**Summary of calculated band gap, effective hole mass and mean nearest-neighbour distance in crystals that contain antimony**

Here we summarize PBE calculations in CP2K of the band gap, effective hole mass and mean nearest-neighbour distance for 7 crystals that contain antimony.

| crystal | structure | band gap (eV) | hole mass (mₑ) | mean nearest-neighbour distance (Å) |
|---|---|---|---|---|
| VBi2SbO8 | P-1 | 1.21 | 2.95 | 1.981 |
| ScSbO4 | Cmmm | 1.18 | 1.73 | 2.040 |
| Sr2GaSbO6 | Fm-3m | 0.35 | 1.01 | 2.168 |
| TaFeSb | half-Heusler | 0.86 | 0.97 | 2.584 |
| Al6SbAs3P2 | Cm | 1.06 | 0.28 | 2.449 |
| Al2InSbP2 | I-4m2 | 0.84 | 0.19 | 2.500 |
| Al3Sb2As | P3m1 | 0.35 | 0.17 | 2.592 |

On the whole, a larger band gap goes with a larger effective hole mass, but not in every case. One exception is Al6SbAs3P2, with a band gap of 1.06 eV and an effective hole mass of 0.28 mₑ, compared with Sr2GaSbO6, with a band gap of 0.35 eV and an effective hole mass of 1.01 mₑ. Its band gap is larger, but its effective hole mass is smaller.